**Results for crystals of space group R3m, minimum direct gaps**

For 7 crystals of space group R3m, I calculated minimum direct gaps with optB88-vdW in SIESTA, and the table collects them. All calculations start from structures already relaxed with PBE+D3(BJ). The column for mean atomic mass doesn't depend on the calculations at all, only on the formula.

| crystal | minimum direct gap (eV) | mean atomic mass (u) |
|---|---|---|
| Bi4Te3S3 | 0.3 | 131.5 |
| BiSbTeSe2 | 0.4 | 123.3 |
| Sb2TeSe2 | 0.3 | 105.8 |
| ScSb3Te3Se3 | 0.2 | 103.0 |
| In2SeS | 0.5 | 85.2 |
| GaInSeS | 0.5 | 73.9 |
| LaNbN2Cl2 | 1.8 | 55.1 |

In general, a larger minimum direct gap goes with a lower mean atomic mass in this table. An exception shows up with BiSbTeSe2, whose minimum direct gap of 0.4 eV is larger than that of ScSb3Te3Se3 (0.2 eV). Its mean atomic mass, 123.3 u, is nonetheless higher than the 103.0 u of ScSb3Te3Se3. LaNbN2Cl2 has the largest minimum direct gap here (1.8 eV), and ScSb3Te3Se3 the smallest (0.2 eV).